## Calculated band gap, effective electron mass and formation energy for crystals of 5 elements

This brief covers 16 crystals of 5 elements. For each, it gives band gap, effective electron mass and formation energy. The values come from PBEsol calculations run in VASP.

| crystal | structure | band gap (eV) | electron mass (mₑ) | formation energy (eV/atom) |
|---|---|---|---|---|
| Sr4ZrHf2SnO12 | P2/m | 4.111 | 0.518 | −3.203 |
| YScAlInO6 | R3 | 3.388 | 0.442 | −2.989 |
| NaLiAl2Si4O12 | C2 | 5.438 | 0.441 | −2.867 |
| KLaHfSnO6 | P4mm | 2.928 | 0.365 | −2.830 |
| Zr2HfSi2PbO12 | C2 | 2.401 | 2.737 | −2.651 |
| Hf3Si2Ge2SnO16 | P1 | 3.653 | 1.232 | −2.557 |
| Mg3CdSiSnO8 | R3m | 1.850 | 0.290 | −2.288 |
| KNaLa2Sn4O12 | I4/mmm | 1.531 | 0.214 | −2.212 |
| HfSi2Ge2Sn3O16 | Pmm2 | 1.710 | 0.266 | −2.171 |
| SiGeSnPbO8 | Imm2 | 0.458 | 0.164 | −1.699 |
| Sc2GaIn3Cu6O12 | P-31m | 0.683 | 0.502 | −1.616 |
| Ba3SrTaNbS9 | P3m1 | 0.404 | 0.301 | −1.542 |
| Cs2AgAuBr2Cl4 | Fmmm | 0.460 | 0.225 | −1.119 |
| NaLiIn4Ag2S8 | C2 | 1.109 | 0.176 | −0.658 |
| Zn4Be2TeSe3S2 | Cm | 1.368 | 0.171 | −0.655 |
| Al2GaInSbAs3 | P1 | 0.563 | 0.056 | −0.262 |

Sorting by band gap roughly reverses the order by formation energy. The crystals with a larger band gap mostly show a lower formation energy. Compare Zn4Be2TeSe3S2 with SiGeSnPbO8. The band gap of Zn4Be2TeSe3S2 is larger, at 1.368 eV against 0.458 eV. The formation energy of Zn4Be2TeSe3S2 is higher, at −0.655 eV/atom against −1.699 eV/atom. This breaks the trend. One more case is Al2GaInSbAs3 against Ba3SrTaNbS9. For band gap, Al2GaInSbAs3 has 0.563 eV and Ba3SrTaNbS9 has 0.404 eV. For formation energy, Al2GaInSbAs3 has −0.262 eV/atom and Ba3SrTaNbS9 has −1.542 eV/atom. Al2GaInSbAs3 thus combines the larger band gap with the higher formation energy.